Crystals of two elements: formation energy, minimum direct gap and mean nearest-neighbour distance from calculation

VASP calculations at the PBE+D3(BJ) level supplied the formation energy, minimum direct gap and mean nearest-neighbour distance of the 13 crystals of two elements collected here. Mean atomic masses are fixed by the formula alone and are not outputs of the calculations.

```
crystal    structure  formation energy (eV/atom)  mean atomic mass (u)  minimum direct gap (eV)  mean nearest-neighbour distance (Å)
SiO2        I4_1/amd                     -2.6745                    20                      6.7                                 1.77
Ge3N4          Fd-3m                     -0.0597                    39                      1.9                                 1.94
SiS2           I-42d                     -0.7424                    31                      3.0                                 2.14
WS3          P-42_1m                     -0.2247                    70                      1.1                                 2.18
GeS2            Fdd2                     -0.4099                    46                      2.4                                 2.23
PtS2          P6_3mc                     -0.4475                    86                      1.0                                 2.39
MoSe2            R3m                     -0.6776                    85                      1.5                                 2.53
ZrS2          P2_1/c                     -1.6544                    52                      1.0                                 2.54
GaTe           P-6m2                     -0.3049                    99                      0.4                                 2.56
ZrSe2       P4_2/nmc                     -1.0998                    83                      0.5                                 2.68
CdTe     zinc blende                     -0.3489                   120                      0.7                                 2.82
SbI3             R-3                     -0.6692                   126                      2.0                                 3.02
PbI2            P3m1                     -0.9347                   154                      2.2                                 3.24
```

Where the mean atomic mass is higher, the mean nearest-neighbour distance is usually larger too. PtS2 and ZrS2 do not fit the pattern. The mean atomic mass of PtS2, 86 u, is higher than that of ZrS2, 52 u, but its mean nearest-neighbour distance is smaller: 2.39 Å versus 2.54 Å. SiO2 has the smallest mean nearest-neighbour distance in the set, 1.77 Å, while that of PbI2 is the largest, at 3.24 Å.